Calculated density of states near the Fermi level and work function for films with (110) faces

The table below lists the density of states near the Fermi level and work function of 12 films with (110) faces, all calculated with revPBE in GPAW. The geometries used here come from an earlier relaxation with PBE.

| crystal | crystal structure | film | DOS within 0.2 eV of the Fermi level (states/eV per atom) | work function (eV) |
|---|---|---|---|---|
| Nb(110) | bcc | 9.4 Å | 1.356 | 4.375 |
| NbC(110) | zinc blende | 13.7 Å | 0.464 | 3.759 |
| TiVSi4(110) | F222 | 6.1 Å | 0.865 | 4.085 |
| TiCo(110) | – | 8 Å, Ti at the surface | 0.789 | 3.980 |
| LiGaCuPTe(110) | – | 10 Å, Cu at the surface | 0.279 | 4.847 |
| Au(110) | fcc | 13.3 Å | 0.240 | 4.424 |
| TiRu(110) | CsCl type | 6.5 Å | 0.744 | 4.428 |
| YAu(110) | CsCl type | 10.2 Å | 0.785 | 3.190 |
| ZnPt(110) | P4/mmm | 6.1 Å | 0.374 | 4.573 |
| MnCo2Pd(110) | P4mm | 7.8 Å | 0.864 | 4.355 |
| Co2NiIr(110) | Pmmm | 6.3 Å | 1.405 | 4.999 |
| Li2GaPTe(110) | – | 10 Å, Li at the surface | 0.241 | 4.443 |

Density of states near the Fermi level runs from 0.240 states/eV per atom for Au(110) up to 1.405 states/eV per atom for Co2NiIr(110). Density of states near the Fermi level and work function do not appear to be connected in any clear way across these crystals. Splitting the table, the 3 crystals that contain cobalt average 1.019 states/eV per atom in density of states near the Fermi level, and the rest average 0.594 states/eV per atom.